The following table gives calculated mean nearest-neighbour distance, effective electron mass and band gap for 13 crystals of four elements. The calculations used WC as implemented in SIESTA. The mean atomic mass is not a calculated result but follows directly from the chemical formula. Calculations with WC generally yield band gaps smaller than those found in experiment.

```
crystal      structure  mean nearest-neighbour distance (Å)  mean atomic mass (u)  electron mass (mₑ)  band gap (eV)
Mg2Zn2Te3Se       Pmm2                               2.6099                  80.1                0.13           1.38
ZnAu2SiS4          I-4                               2.2635                  77.0                0.13           0.74
Ba2ZrHfO6       P4/mmm                               2.2560                  64.0                0.48           3.18
Ba4ZrSnO8         C2/m                               2.2385                  63.4                0.47           3.13
KLaHf2O6          Amm2                               2.1911                  63.1                0.57           3.39
SrHfO2F2           R3m                               2.1675                  56.0                1.75           4.61
SrLaGaO4          I4mm                               2.1120                  51.5                0.71           3.29
AlGa3Ag4O8        R-3m                               1.9956                  49.7                0.34           0.81
NaLaSn2O6        I-42m                               2.1634                  49.5                0.28           1.51
KNaHI             P4mm                               2.6286                  47.5                0.38           3.59
BaSrTi2O6           Cm                               2.0666                  41.7                0.68           1.97
TaNbP2O10         P4mm                               1.6242                  35.4                1.39           3.08
KNaNb2O6            R3                               2.0727                  34.4                0.56           1.89
```

The band gap and the effective electron mass tend to rise together in this table. KNaHI has a larger band gap than BaSrTi2O6 (3.59 eV against 1.97 eV), yet its effective electron mass is smaller, at 0.38 mₑ against 0.68 mₑ. Although their band gap is almost equal (3.13 eV for Ba4ZrSnO8, 3.08 eV for TaNbP2O10), the two crystals differ markedly in effective electron mass, with 0.47 mₑ and 1.39 mₑ.